**Computed values of defect formation energy and maximum gap near the Fermi level in point defects in crystals that contain sulfur**

The table lists defect formation energy and maximum gap near the Fermi level for 9 point defects in crystals that contain sulfur. All values were calculated with PBEsol in VASP 6.6.1.

| crystal | crystal structure | defect | defect formation energy (eV) | max. gap near the Fermi level (eV) |
|---|---|---|---|---|
| PtS | P4_2/mmc | Pt interstitial, +1.5% biaxial strain in the (001) plane, cell of 33 atoms | 3.0 | 0.3 |
| Ge3TeSeS | Cm | Se vacancy, cell of 23 atoms | 2.4 | 0.2 |
| Pt2SnSe3S3 | – | S vacancy (site 3 of 3), sheet, cell of 26 atoms | 2.2 | 0.5 |
| CdS | zinc blende | H interstitial, cell of 33 atoms | 1.6 | 1.0 |
| Cd2TeS | R3m | Te interstitial, cell of 29 atoms | 1.6 | 0.4 |
| TiCdCu2S4 | I-42m | Cd-on-Cu antisite, cell of 32 atoms | 0.4 | 0.8 |
| GeSeS | – | Se vacancy, sheet, cell of 35 atoms | 0.0 | 0.2 |
| Sb4Se5S | – | S-on-Se antisite (site 1 of 3), sheet, cell of 20 atoms | -0.1 | 0.4 |
| In2CS | R3m | S-on-C antisite, cell of 28 atoms | -2.6 | 0.4 |

Knowing the maximum gap near the Fermi level of a crystal in this table says little about its defect formation energy. Consider the 3 crystals that contain cadmium. Their maximum gap near the Fermi level averages 0.7 eV. The remaining crystals average 0.3 eV.

Each defect is neutral. Its energy is computed for exchange of atoms with the pure elements.